For this screening we calculated the lattice parameter c and band gap of 10 crystals of space group Cm using r2SCAN+SOC as implemented in the unnamed code, and the results are collected in the table.

| crystal | c (Å) | band gap (eV) |
|---|---|---|
| ZnCdSe2 | 7.2474 | 1.3 |
| Ti2SnPb3O9 | 6.9502 | 2.6 |
| TaNbBi2 | 7.6046 | 0.0 |
| ZnHgSe2 | 7.2480 | 0.3 |
| TaNbP2 | 6.6685 | 0.0 |
| CaCu2SiSeS3 | 6.1064 | 1.8 |
| Zr4SiGe7 | 7.8365 | 0.0 |
| VMoGe3As | 9.3410 | 0.0 |
| ZnCu2SiSeS3 | 6.4939 | 1.4 |
| Zr4Si3Ge5 | 7.7964 | 0.0 |

The lattice parameter c and the band gap pull in opposite directions. A larger lattice parameter c usually means a smaller band gap. Compare ZnHgSe2 with TaNbP2: the lattice parameter c is larger for ZnHgSe2 (7.2480 Å against 6.6685 Å), while the band gap is larger (0.3 eV against 0.0 eV). Averaged over the 3 crystals that contain germanium, the band gap is 0.0 eV. For the others it is 1.1 eV.